This entry holds the Young's modulus, Poisson's ratio and minimum direct gap of 13 crystals of three elements, as calculated with PBEsol in the unnamed plane-wave code.

\begin{tabular}{lrrr}
\hline
crystal & Young's modulus (GPa) & Poisson's ratio & minimum direct gap (eV) \\
\hline
AgBF4 (Cmcm) & 18.6 & 0.402 & 3.13 \\
WPbO4 (I4\_1/a) & 68.7 & 0.346 & 3.28 \\
TaSbO5 (Pm) & 181.5 & 0.333 & 2.06 \\
Cs2PdC2 (P-3m1) & 34.7 & 0.324 & 1.71 \\
ScGaO3 (R-3) & 216.8 & 0.320 & 4.40 \\
Sc2Si2O7 (C2/m) & 190.7 & 0.310 & 4.59 \\
ZrHfO4 (Cmmm) & 257.1 & 0.302 & 3.66 \\
Ga3In2N5 (R3m) & 191.7 & 0.300 & 0.18 \\
Al3InO6 (R3) & 294.6 & 0.270 & 3.74 \\
Sr3PbO4 (Pm-3m) & 136.4 & 0.264 & 1.47 \\
Ga6As5P (P3m1) & 110.1 & 0.244 & 0.57 \\
AlB2N3 (Cmc2\_1) & 513.1 & 0.207 & 4.29 \\
B6PN5 (Cm) & 674.6 & 0.143 & 1.92 \\
\hline
\end{tabular}

Broadly, a higher Young's modulus comes with a lower Poisson's ratio in this table, although the pattern is not strict. The tendency does not hold for ScGaO3 and Ga6As5P. Although ScGaO3 has the higher Young's modulus, 216.8 GPa compared with 110.1 GPa, its Poisson's ratio of 0.320 is higher than the 0.244 of Ga6As5P. Among the 3 crystals that contain nitrogen, the mean Poisson's ratio is 0.217, compared with 0.311 for the remaining ones. The highest Poisson's ratio in the table belongs to AgBF4 (0.402), the lowest to B6PN5 (0.143).